Calculations with r2SCAN in the unnamed code provide the density of states near the Fermi level and Fermi velocity of 10 crystals of three elements, which are set out in the table below. Structural relaxation had been performed earlier with PBEsol, and the resulting crystal structures were used as they were. The mean atomic mass listed in the table is not a result of the calculations but follows directly from the chemical formula.

```
crystal  structure  mean atomic mass (u)  DOS within 0.2 eV of the Fermi level (states/eV per atom)  mean Fermi velocity (×10⁵ m/s)
AlCuAg2       P3m1                 76.57                                                       0.26                             9.1
Hf2CO         R-3m                 96.25                                                       0.25                             7.5
MnGaNi2     I4/mmm                 60.51                                                       0.38                             6.4
TaSiB2        R-3m                 57.66                                                       0.46                             6.0
PdPtW         Imm2                161.78                                                       0.52                             5.4
MnAl2Ni     P4/mmm                 41.90                                                       0.55                             4.7
ZrNbN2       P-6m2                 53.04                                                       0.37                             4.3
Co2CuPt         Cm                 94.12                                                       0.73                             3.3
FeCoNi        I4mm                 57.82                                                       0.78                             3.3
TiMoGe         R3m                 72.15                                                       0.77                             1.9
```

The highest density of states near the Fermi level in the table is found for FeCoNi, namely 0.78 states/eV per atom, and the lowest for Hf2CO, namely 0.25 states/eV per atom. As a rough tendency, rather than a strict rule, the density of states near the Fermi level is lower for those crystals whose Fermi velocity is higher. An exception can be seen in TaSiB2 compared with ZrNbN2, since TaSiB2 has a higher Fermi velocity (6.0 ×10⁵ m/s as opposed to 4.3 ×10⁵ m/s) but a higher density of states near the Fermi level (0.46 states/eV per atom as opposed to 0.37 states/eV per atom).